**Mean nearest-neighbour distance and density, crystals of space group P3m1**

Calculated mean nearest-neighbour distance and density of 17 crystals of space group P3m1. Method MACE-MPA-0, program MACE. Mean atomic mass comes from the formula alone.

\begin{tabular}{lrrr}
\hline
crystal & mean nearest-neighbour distance (Å) & density (g/cm³) & mean atomic mass (u) \\
\hline
MgZnSeS & 2.419 & 3.540 & 50 \\
SiGe2 & 2.430 & 4.270 & 58 \\
Ga2SbP & 2.462 & 4.756 & 73 \\
Mg2Zn3Hg3S8 & 2.437 & 4.893 & 69 \\
AlIn2SbAs2 & 2.610 & 4.981 & 88 \\
Ga3As2N & 2.229 & 5.282 & 62 \\
Al2CoNi & 2.449 & 5.502 & 43 \\
CdPbSe2 & 2.768 & 5.659 & 119 \\
ScIn3N4 & 2.152 & 5.895 & 56 \\
GeSn2Te2Se & 2.928 & 5.922 & 107 \\
Al4Ni5Cu3 & 2.455 & 6.873 & 49 \\
SnPb2Se2S & 3.023 & 7.042 & 121 \\
Hg4Sn2TeS5 & 2.840 & 7.698 & 111 \\
InCu & 2.621 & 7.770 & 89 \\
PtTeSe & 2.628 & 9.309 & 134 \\
Ru3Mo2 & 2.682 & 11.227 & 99 \\
NbWCN & 2.188 & 11.845 & 76 \\
\hline
\end{tabular}

- Mean nearest-neighbour distance is largest for SnPb2Se2S (3.023 Å) and smallest for ScIn3N4 (2.152 Å).
- Mean nearest-neighbour distance and mean atomic mass tend to rise together in this table.
- Al4Ni5Cu3 and NbWCN go against this. Al4Ni5Cu3 has the larger mean nearest-neighbour distance (2.455 Å against 2.188 Å) but a lower mean atomic mass (49 u against 76 u).
- Likewise, Al2CoNi has a larger mean nearest-neighbour distance than Ga3As2N (2.449 Å against 2.229 Å) but a lower mean atomic mass (43 u against 62 u).
- Similar mean nearest-neighbour distance, different mean atomic mass: AlIn2SbAs2 has 2.610 Å and 88 u, PtTeSe has 2.628 Å and 134 u.

These calculations do not show whether all of these crystals can be made. Some exist only on paper.